The table lists the calculated shear modulus, longitudinal speed of sound and mean nearest-neighbour distance of 13 crystals of space group Fmm2, obtained at the PET-OMAD-S level with UPET. The mean atomic mass in the table was not a result of the calculations. It followed directly from the chemical formula.

```
crystal       shear modulus (GPa)  longitudinal speed of sound (km/s)  mean nearest-neighbour distance (Å)  mean atomic mass (u)
Li3PSe2S2                     9.3                               4.000                                2.241                 34.23
Si3Sn                        29.7                               5.542                                2.417                 50.74
Si2GeSn                      27.9                               4.925                                2.443                 61.88
Zn2Cd2TeSeS2                 20.8                               4.024                                2.450                 78.28
V3WSi2                      116.0                               6.629                                2.455                 65.47
Cs2Cu2Br3Cl3                  9.1                               2.510                                2.529                 73.90
W2MoSi4Ge2                  154.6                               6.518                                2.601                 80.14
Cs2Au2Br3Cl3                  6.5                               2.082                                2.658                100.58
Ca4Li4SbAs2P                 26.8                               4.935                                2.663                 40.89
GaInAg2Te4                   17.7                               3.394                                2.697                113.84
Cs2Ag2Br3Cl3                  9.7                               2.618                                2.708                 82.76
ZrHf3Ga2                     56.1                               4.092                                2.767                127.69
Zr3HfGa2                     51.9                               4.539                                2.784                 98.60
```

Broadly, the crystals with the higher shear moduli were also those with the higher longitudinal speeds of sound. A counterexample came from ZrHf3Ga2 and Ca4Li4SbAs2P: with 56.1 GPa the shear modulus of ZrHf3Ga2 was higher than the 26.8 GPa of Ca4Li4SbAs2P, but its longitudinal speed of sound of 4.092 km/s was lower than 4.935 km/s. Down the group, the longitudinal speed of sound followed no single direction, as the series Cs2Cu2Br3Cl3 2.510 km/s, Cs2Ag2Br3Cl3 2.618 km/s, Cs2Au2Br3Cl3 2.082 km/s shows.